Here are 7 crystals of space group R3m that contain phosphorus with their minimum optical phonon frequency and mean nearest-neighbour distance, all calculated with PBE in CP2K.

| crystal | min. optical phonon at Γ (cm⁻¹) | mean nearest-neighbour distance (Å) |
|---|---|---|
| AlSbP2 | 57.2 | 2.444 |
| In2SbP | 40.8 | 2.668 |
| Al4AsP3 | 71.5 | 2.395 |
| AlInP2 | 78.4 | 2.430 |
| BiP | 145.4 | 2.776 |
| HfZnP2 | -48.8 | 2.444 |
| GaTlAsP | 48.9 | 2.484 |

Sorting by mean nearest-neighbour distance does not bring the minimum optical phonon frequency into any clear order in this set. The mean nearest-neighbour distance ranges from 2.395 Å for Al4AsP3 up to 2.776 Å for BiP.

The negative values in the table mark imaginary frequencies, and an imaginary frequency shows that the structure isn't stable in this form.